Sodium-doped crystals: change in volume per atom and maximum gap near the Fermi level

Here are 9 sodium-doped crystals. Their change in volume per atom and maximum gap near the Fermi level were calculated with r2SCAN in the unnamed code.

| crystal | crystal structure | defect | change in volume (%) | max. gap near the Fermi level (eV) |
|---|---|---|---|---|
| KPd2O3 | R-3m | Na-doped, cell of 48 atoms | -1.2 | 0.486 |
| Sc4C3 | I-43d | Na-doped, cell of 28 atoms | 0.0 | 0.644 |
| AgI | zinc blende | Na-doped, cell of 32 atoms | 1.3 | 1.927 |
| ZnS | wurtzite | Na-doped, cell of 36 atoms | 1.6 | 2.733 |
| MgSe | wurtzite | Na-doped, cell of 36 atoms | 1.4 | 3.213 |
| CaSc2O4 | Cmcm | Na-doped, cell of 42 atoms | -0.1 | 3.427 |
| Li2S | antifluorite | Na-doped, cell of 48 atoms | 1.7 | 3.891 |
| Si3N4 | P31c | Na-doped, cell of 56 atoms | 2.5 | 4.253 |
| SiN2 | Pa-3 | Na-doped, cell of 48 atoms | 2.6 | 5.108 |

- Na-doped SiN2 has the largest change in volume per atom (2.6 %), Na-doped KPd2O3 the smallest (-1.2 %).
- A larger change in volume per atom usually goes with a larger maximum gap near the Fermi level.
- Compare Na-doped AgI and Na-doped CaSc2O4: the change in volume per atom of Na-doped AgI is larger (1.3 % against -0.1 %), while its maximum gap near the Fermi level is smaller (1.927 eV against 3.427 eV).